### Computed degree of spin polarisation near the Fermi level, maximum atomic spin moment and density of states near the Fermi level of crystals of space group P-6m2

Collected below are the degree of spin polarisation near the Fermi level, maximum atomic spin moment and density of states near the Fermi level of 6 crystals of space group P-6m2, obtained from r2SCAN calculations carried out with GPAW 26.7.0.

```
crystal,degree of spin polarisation (%),max. spin moment of an atom (μB),DOS within 0.2 eV of the Fermi level (states/eV per atom)
MnCo3,65.31,3.4,0.86
Mn4AsC2Cl,10.84,3.2,0.32
Fe4AsC2Cl,36.10,2.4,0.45
Co6NiIr,57.64,2.0,0.77
TaAlCo6,71.38,1.4,1.06
NbCrN2,83.03,1.0,0.55
```

The density of states near the Fermi level ranges from 0.32 states/eV per atom for Mn4AsC2Cl to 1.06 states/eV per atom for TaAlCo6. The table shows a general tendency for the degree of spin polarisation near the Fermi level to rise with the density of states near the Fermi level, even if individual crystals depart from it. The tendency is not without exceptions. Thus MnCo3 has a higher density of states near the Fermi level than NbCrN2 (0.86 states/eV per atom against 0.55 states/eV per atom), yet its degree of spin polarisation near the Fermi level is lower: 65.31 % compared with 83.03 %. Splitting the table, one finds a mean density of states near the Fermi level of 0.90 states/eV per atom among the 3 crystals that contain cobalt and of 0.44 states/eV per atom among the others.